**Calculated band gaps of crystals of three elements**

For 6 crystals of three elements, the band gaps given in the table were obtained from LDA calculations performed with CP2K 2026.2. The geometries were taken from earlier relaxations performed with r2SCAN. The column of mean atomic masses is derived from the formulas and is not a result of the calculations. With LDA, calculated band gaps usually come out smaller than the measured values.

| crystal | structure | band gap (eV) | mean atomic mass (u) |
|---|---|---|---|
| GaTlTe2 | I4/mcm | 0.4 | 132 |
| ScTlS2 | P6_3/mmc | 0.8 | 78 |
| In3AsP2 | Pmn2_1 | 0.0 | 80 |
| AgSbTe2 | P4/mmm | 0.0 | 121 |
| MgCd3O4 | Amm2 | 0.2 | 53 |
| Si2Ge3C7 | Cm | 0.0 | 30 |

In this set of crystals, knowing the band gap gives little indication of the mean atomic mass.